Substitution energy, distance to the site's neighbours and density of states near the Fermi level in a set of sulfur-doped crystals

All values in the table are calculated results: the substitution energy, distance to the site's neighbours and density of states near the Fermi level of 15 sulfur-doped crystals, obtained with r2SCAN in VASP 6.6.1.

\begin{tabular}{lrrrrr}
\hline
crystal & crystal structure & defect & substitution energy (eV) & mean distance to neighbours (Å) & DOS within 0.4 eV of the Fermi level (states/eV per atom) \\
\hline
KB6 & Pm-3m & S-doped, cell of 28 atoms & -1.26 & 1.9524 & 0.11 \\
In3Sb2P & P3m1 & S-doped, cell of 24 atoms & -0.30 & 2.6909 & 0.12 \\
Al2PN & R-3m & S-doped, cell of 28 atoms & -0.89 & 2.4366 & 0.15 \\
AlInSbN & R3m & S-doped, cell of 28 atoms & -2.26 & 2.4965 & 0.17 \\
InBP2 & R3m & S-doped, cell of 28 atoms & -0.25 & 1.9191 & 0.19 \\
Zr2As3Se & P4mm & S-doped, cell of 24 atoms & -0.25 & 2.7979 & 0.21 \\
SrCuP & P6\_3/mmc & S-doped, cell of 24 atoms & -0.24 & 2.4942 & 0.29 \\
TiMoP2 & Imm2 & S-doped, cell of 36 atoms & -0.07 & 2.4898 & 0.30 \\
LaC2 & I4/mmm & S-doped, cell of 24 atoms & -0.71 & 1.7156 & 0.31 \\
PdTeSe & P3m1 & S-doped, cell of 27 atoms & 0.18 & 2.4861 & 0.40 \\
W2C & P-31m & S-doped, cell of 27 atoms & 2.24 & 2.3601 & 0.44 \\
TaNb5C6 & R32 & S-doped, cell of 24 atoms & 0.89 & 2.3483 & 0.45 \\
In2TeSe & R-3m & S-doped, cell of 28 atoms & 0.12 & 2.8937 & 0.46 \\
ZrNiP2 & P4/nmm & S-doped, cell of 32 atoms & 0.09 & 2.6939 & 0.47 \\
NiWP & P-62m & S-doped, cell of 27 atoms & 1.88 & 2.2340 & 0.57 \\
\hline
\end{tabular}

Looking at the distance to the site's neighbours, the two ends are S-doped In2TeSe (2.8937 Å) and S-doped LaC2 (1.7156 Å). For these crystals, the distance to the site's neighbours does not follow the density of states near the Fermi level in any obvious way. The defects are neutral, and their energies refer to atoms exchanged with the pure elements.